Worked example: band gap, effective hole mass and effective electron mass for crystals of three elements

The table lists 7 crystals of three elements together with their band gap, effective hole mass and effective electron mass. All values were calculated with PBE in VASP 6.6.1. All crystal structures had been optimized with PBEsol before the calculations.

```
crystal	structure	band gap (eV)	hole mass (mₑ)	electron mass (mₑ)
Hf3Ge3N8	R3	1.3	1.46	0.3
Hf3N2O3	Cmcm	3.3	0.94	0.9
Na3LiS4	P-6m2	1.2	0.85	0.4
Lu2ZnS4	spinel	0.7	0.44	0.2
Sc4GaN5	C2/m	0.4	0.44	0.3
GaBP2	P3m1	0.3	0.32	0.3
MgCd2Se3	P3m1	1.1	0.27	0.1
```

Next we compare the effective hole mass with the band gap. Crystals with a larger effective hole mass mostly have a larger band gap as well. Sc4GaN5 and MgCd2Se3 run against this tendency. Although Sc4GaN5 has the larger effective hole mass (0.44 mₑ, compared with 0.27 mₑ for MgCd2Se3), its band gap of 0.4 eV is smaller than the 1.1 eV of MgCd2Se3. Of all the crystals, Hf3N2O3 has the largest band gap, with 3.3 eV. At the other end stands GaBP2, with 0.3 eV.